## Transverse speed of sound, elastic constant C11 and elastic constant C44 of crystals of three elements

Calculations with PET-MAD-S 1.6 in UPET 0.3.1 give the transverse speed of sound, elastic constant C11 and elastic constant C44 of the 7 crystals of three elements listed in the table below. Unlike the other columns, the mean atomic mass is not calculated but follows from the formula alone.

| crystal | structure | transverse speed of sound (km/s) | C11 (GPa) | C44 (GPa) | mean atomic mass (u) |
|---|---|---|---|---|---|
| GeSn5N8 | R-3m | 3.828 | 360.6 | 91.69 | 55.6 |
| Al4Sb3As | P-4m2 | 2.753 | 100.4 | 41.11 | 68.5 |
| ZrHfN2 | P4/mmm | 3.526 | 378.4 | 91.75 | 74.4 |
| Sc3AlN4 | I4/mmm | 6.318 | 397.7 | 185.39 | 27.2 |
| Hg6Te5S | P-4m2 | 1.289 | 63.0 | 19.83 | 156.1 |
| Ti3NbN4 | P4/mmm | 4.570 | 432.4 | 83.50 | 36.6 |
| Cu2RuMo | P4/mmm | 1.977 | 274.9 | 90.09 | 81.0 |

Crystals with a higher transverse speed of sound tend to have a higher elastic constant C11 as well, though the rule is not without exceptions. The tendency does not hold for GeSn5N8 and ZrHfN2. Here the crystal with the higher transverse speed of sound, GeSn5N8 (3.828 km/s against 3.526 km/s), has the lower elastic constant C11: 360.6 GPa against 378.4 GPa. The elastic constant C11 spans a range from 63.0 GPa for Hg6Te5S up to 432.4 GPa for Ti3NbN4.